**Data: minimum optical phonon frequency and elastic constant C11 of crystals that contain selenium**

The table lists minimum optical phonon frequency and elastic constant C11 for 8 crystals that contain selenium, calculated with PBEsol+D3 in SIESTA.

```
crystal     structure  min. optical phonon at Γ (cm⁻¹)  C11 (GPa)
Cd2HgTe2Se      I-4m2                             19.1       71.7
Ga2TeSe          P3m1                             20.6       82.5
ZnSnSe2           R3m                             35.9       71.2
Zn4TeSe3        P-43m                             47.8       87.1
Al2TeSe           R3m                             54.5       81.2
InBiTeSe2         R3m                             55.4       88.9
As2Te2Se         R-3m                             60.8      114.4
Al2SeS            R3m                             73.2      104.2
```

Crystals with a higher minimum optical phonon frequency mostly have a higher elastic constant C11 as well. Against the tendency: minimum optical phonon frequency 35.9 cm⁻¹ for ZnSnSe2 and 19.1 cm⁻¹ for Cd2HgTe2Se, elastic constant C11 71.2 GPa and 71.7 GPa. The elastic constant C11 of ZnSnSe2 is thus lower despite its higher minimum optical phonon frequency. Of the crystals listed, As2Te2Se has the highest elastic constant C11 and ZnSnSe2 the lowest.